Calculated volumes per atom of crystals of space group R-3m

For 17 crystals of space group R-3m, the volumes per atom were calculated with PBE, using VASP. The values are collected below. The mean atomic mass is read off the formula, so it does not depend on the calculations.

| crystal | mean atomic mass (u) | volume per atom (Å³) |
|---|---|---|
| HfTaSi2 | 103.9 | 18.1 |
| KLaO2 | 52.5 | 19.0 |
| Mn2AlInCo4 | 60.9 | 12.5 |
| Y4ZrHf3O14 | 54.8 | 13.2 |
| ZrGeN2 | 48.0 | 13.1 |
| PdPt4 | 177.3 | 15.5 |
| Sr5Al9 | 48.6 | 25.3 |
| NiIr | 125.5 | 12.9 |
| Nb5C2N3 | 53.1 | 11.0 |
| Al4NiRhRu2 | 59.0 | 13.1 |
| LiSn2As2 | 78.8 | 24.1 |
| RbCd4P3 | 78.5 | 26.0 |
| Er2Mn11Co6C3 | 60.4 | 11.8 |
| Sn2TeS3 | 76.9 | 27.0 |
| Zr2Nb2WC5 | 61.2 | 11.8 |
| SrInCo5 | 71.0 | 15.7 |
| CaZn2Co9 | 58.4 | 13.1 |

- The largest volume per atom in the set belongs to Sn2TeS3 at 27.0 Å³, the smallest to Nb5C2N3 at 11.0 Å³.
- Sorted by volume per atom, the crystals show no clear pattern in their mean atomic masses.
- The mean volume per atom is 11.5 Å³ for the 3 crystals that contain carbon and 17.8 Å³ for those that do not.
- The volume per atom is almost equal for PdPt4 (15.5 Å³) and SrInCo5 (15.7 Å³), but the mean atomic mass is 177.3 u for the first and 71.0 u for the second.

Some of these crystals exist only on paper. Calculations like these do not show which of them can be made.